Computed distance to the site's neighbours and density of states near the Fermi level for point defects in crystals that contain carbon

Here are the distance to the site's neighbours and density of states near the Fermi level I calculated for 10 point defects in crystals that contain carbon, using PBE as implemented in VASP.

| crystal | crystal structure | defect | mean distance to neighbours (Å) | DOS within 0.4 eV of the Fermi level (states/eV per atom) |
|---|---|---|---|---|
| Si6GeC5 | Cm | B-doped, cell of 24 atoms | 1.98 | 0.044 |
| Nb2CN | Imm2 | 25% S | 2.39 | 0.460 |
| W2MoC3 | P-6m2 | 8.33% P | 2.32 | 0.178 |
| ZrHfC2 | R-3m | 7.14% F | 2.48 | 0.196 |
| Ti3Cr3Al2C4 | P3m1 | 11.1% Nb | 2.21 | 0.629 |
| TaVC2 | R-3m | 14.3% Mo | 2.18 | 0.433 |
| Nb2AlC | P6_3/mmc | 25% Ga | 2.99 | 0.393 |
| LaB5C | P4mm | N-doped, cell of 28 atoms | 1.69 | 0.273 |
| Ti5CN4 | I4/m | Mo-doped, cell of 30 atoms | 2.18 | 0.399 |
| MoSi4C5 | P3m1 | N-doped, cell of 40 atoms | 1.99 | 0.256 |

In this set of crystals, knowing the distance to the site's neighbours tells you little about the density of states near the Fermi level.